## Values of Poisson's ratio, shear modulus, longitudinal speed of sound and band gap for crystals of space group R3m that contain tellurium

The 7 crystals of space group R3m that contain tellurium below are listed with their Poisson's ratio, shear modulus, longitudinal speed of sound and band gap, computed by PBEsol in VASP 6.6.1.

| crystal | Poisson's ratio | shear modulus (GPa) | longitudinal speed of sound (km/s) | band gap (eV) |
|---|---|---|---|---|
| MgAlSbTe | 0.3161 | 18.45 | 4.1 | 1.351 |
| ZnCd3TeS3 | 0.3578 | 18.29 | 4.0 | 0.724 |
| ZnTe | 0.2963 | 23.92 | 3.8 | 1.255 |
| MgCdTe2 | 0.3518 | 12.80 | 3.4 | 1.276 |
| CdPb3Te2Se2 | 0.3239 | 20.83 | 3.1 | 0.482 |
| Hg2TeSe | 0.3632 | 13.78 | 2.8 | 0.000 |
| Li3NbTe3S | 0.2941 | 4.56 | 2.1 | 1.433 |

The table shows a broad inverse relation between Poisson's ratio and band gap: a higher Poisson's ratio usually accompanies a smaller band gap. A deviation: MgAlSbTe has Poisson's ratio 0.3161 and band gap 1.351 eV, while ZnTe has Poisson's ratio 0.2963 and band gap 1.255 eV. Although the Poisson's ratio of MgAlSbTe is higher, its band gap is larger. Crystals that contain cadmium (3 in the table) average 0.3445 in Poisson's ratio, against 0.3174 for the others.